**Crystals of space group Pmmm: maximum zone-centre phonon frequency without LO shift, volume per atom, formation energy and minimum optical phonon frequency**

UPET calculations with PET-MAD-S 1.6 gave the maximum zone-centre phonon frequency without LO shift, volume per atom, formation energy and minimum optical phonon frequency of the 12 crystals of space group Pmmm in the table.

```
crystal	max. phonon at Γ, no LO shift (cm⁻¹)	volume per atom (Å³)	formation energy (eV/atom)	min. optical phonon at Γ (cm⁻¹)
CdSiB4	845	10.2	0.59	-193.14
TaNbMo2Si4	382	15.0	-0.10	-118.71
NbVSiGe	338	15.1	-0.15	-89.79
BaLaCd10	149	25.6	-0.24	31.70
Hf2TaVSi4	380	15.9	-0.28	-104.25
TiTa2NbAl12	357	15.6	-0.42	129.61
TiNbSi2	399	15.1	-0.43	-113.26
SnPb3Te2Se2	115	32.0	-0.50	-71.57
Ti2AlGa	334	15.8	-0.51	146.52
CsKCa2Sb2	180	45.7	-0.70	22.82
Mg3SnTe2Se2	270	25.2	-0.93	-99.50
Y2PICl2	248	29.3	-1.85	-89.02
```

Sorting by volume per atom roughly reverses the order by formation energy, with lower formation energies mostly among crystals of larger volume per atom. Not every pair fits. Although the volume per atom of BaLaCd10 is larger than that of TiNbSi2 (25.6 Å³, 15.1 Å³), its formation energy, −0.24 eV/atom, is higher than the −0.43 eV/atom of TiNbSi2. Of all entries, CdSiB4 reaches the highest formation energy, 0.59 eV/atom, while Y2PICl2 has the lowest formation energy, −1.85 eV/atom. Negative entries in the phonon table mark imaginary frequencies. They show that the structure is not stable as given.